Calculated distance to the site's neighbours, maximum atomic spin moment and maximum gap near the Fermi level of point defects in crystals that contain tantalum

Here you find 9 point defects in crystals that contain tantalum with their distance to the site's neighbours, maximum atomic spin moment and maximum gap near the Fermi level, all calculated with HSE06 using the unnamed plane-wave code.

```
crystal    crystal structure                      defect  mean distance to neighbours (Å)  max. spin moment of an atom (μB)  max. gap near the Fermi level (eV)
ScTaO4                  P2/c                    12.5% Hf                             2.07                              0.39                               4.878
Ba5Ta4O15              P-3m1   H-doped, cell of 24 atoms                             2.01                              0.30                               3.856
LiTaO3                   R3c                      25% Ga                             1.99                              0.64                               3.338
Y3TaO7                  Cmcm  Hf-doped, cell of 44 atoms                             2.31                              0.39                               3.293
TaBiO4                   P-1  Hf-doped, cell of 24 atoms                             2.09                              0.24                               2.875
Ta2O5                   C2/c  Na-doped, cell of 28 atoms                             2.25                              1.32                               2.269
YTaO4                   C2/c                      25% Mo                             1.86                              0.55                               2.233
TaGaO4                  P2/c   P-doped, cell of 24 atoms                             2.14                              0.17                               1.567
Ta3N5                   Cmcm  Ru-doped, cell of 48 atoms                             2.05                              1.66                               1.437
```

I find no clear connection between maximum atomic spin moment and distance to the site's neighbours among these crystals. The largest distance to the site's neighbours in the table belongs to Hf-doped Y3TaO7 (2.31 Å), the smallest to YTaO4 with 25% Mo (1.86 Å).